# Calculated shear modulus and mean nearest-neighbour distance of crystals with the wurtzite structure

We calculated the shear modulus and mean nearest-neighbour distance of 7 crystals with the wurtzite structure. The method was vdW-DF-cx. The calculations ran in SIESTA 5.4.2.

```
crystal  shear modulus (GPa)  mean nearest-neighbour distance (Å)
MgSe                    14.2                                 2.60
InP                     29.8                                 2.57
ZnO                     35.1                                 1.98
GaN                    105.6                                 1.96
AlN                    119.9                                 1.90
SiC                    187.3                                 1.90
BN                     383.2                                 1.57
```

The largest mean nearest-neighbour distance in the table belongs to MgSe, at 2.60 Å. The smallest belongs to BN, at 1.57 Å. As a rule, a higher shear modulus goes with a smaller mean nearest-neighbour distance in this table. The mean nearest-neighbour distance rises steadily in the series BN 1.57 Å, AlN 1.90 Å, GaN 1.96 Å. Here one element is replaced by heavier members of its group.